For 13 crystals that contain magnesium, the density, band gap, volume per atom and formation energy were calculated with r2SCAN. The calculations were done in VASP 6.6.1. The table shows the results.

| crystal | structure | density (g/cm³) | band gap (eV) | volume per atom (Å³) | formation energy (eV/atom) |
|---|---|---|---|---|---|
| CaMgC2O6 | R-3 | 2.87 | 5.79 | 10.651 | -2.36 |
| MgSc2SnO6 | Imm2 | 4.55 | 2.14 | 12.003 | -2.93 |
| Mg3Zn2CdO6 | Cm | 4.55 | 2.05 | 12.523 | -2.20 |
| Mg4HfSnO8 | P2/m | 5.56 | 4.34 | 11.136 | -2.92 |
| MgAu2 | I4/mmm | 13.21 | 0.00 | 17.526 | -0.48 |
| Mg3ZnSeS3 | Pmm2 | 2.88 | 3.28 | 22.603 | -1.42 |
| MgZnCdTeSe2 | Cmc2_1 | 4.85 | 1.64 | 27.833 | -0.93 |
| MgZn2Se2S | P3m1 | 5.18 | 0.34 | 18.431 | -0.88 |
| Mg5TeS4 | I4/m | 3.25 | 2.72 | 19.298 | -1.48 |
| Mg2GeO4 | spinel | 4.39 | 4.05 | 9.998 | -2.62 |
| MgBeCd2Te4 | P3m1 | 5.03 | 1.74 | 31.724 | -0.59 |
| MgPd3 | I4/mmm | 9.38 | 0.00 | 15.212 | -0.48 |
| Mg2As2O7 | C2/m | 3.97 | 4.17 | 11.802 | -2.09 |

The 6 crystals that contain oxygen have a mean band gap of 3.76 eV. The other crystals have a mean band gap of 1.39 eV. Crystals with a larger band gap tend to have a lower formation energy. This is a general trend and not a strict rule. One exception can be seen when Mg2As2O7 is compared with MgSc2SnO6. Mg2As2O7 has the larger band gap, 4.17 eV against 2.14 eV. But its formation energy is higher, -2.09 eV/atom against -2.93 eV/atom. Likewise, Mg3ZnSeS3 and Mg3Zn2CdO6 go against the tendency. The band gap is larger for Mg3ZnSeS3 (3.28 eV) than for Mg3Zn2CdO6 (2.05 eV). The formation energy of Mg3ZnSeS3 (-1.42 eV/atom) is nevertheless higher than that of Mg3Zn2CdO6 (-2.20 eV/atom).